This table holds 6 crystals of four elements. For each one it gives the lattice thermal conductivity at 300 K, mean nearest-neighbour distance and density, as calculated with PET-OMAD-S+D3(BJ) in UPET.

| crystal | structure | lattice thermal conductivity at 300 K (W/(m K)) | mean nearest-neighbour distance (Å) | density (g/cm³) |
|---|---|---|---|---|
| Al2GaInN4 | I-42m | 74.8 | 1.9336 | 5.3 |
| Sc2AlInN4 | C2/m | 10.6 | 2.1394 | 5.7 |
| Sc2GaInN4 | C2/m | 7.9 | 2.1767 | 6.3 |
| ScGaIn2N4 | R3m | 5.9 | 2.2170 | 7.4 |
| Zn2SiGeP4 | I-4 | 35.3 | 2.2692 | 4.0 |
| Cu2ZnSnSe4 | I-42m | 6.9 | 2.3884 | 6.0 |

In most cases, a crystal with a higher lattice thermal conductivity at 300 K has a lower density. This is a tendency, not a law. Compare Al2GaInN4 and Zn2SiGeP4: lattice thermal conductivity at 300 K 74.8 W/(m K) and 35.3 W/(m K), density 5.3 g/cm³ and 4.0 g/cm³. Here the crystal with the higher lattice thermal conductivity at 300 K has the higher density, against the trend.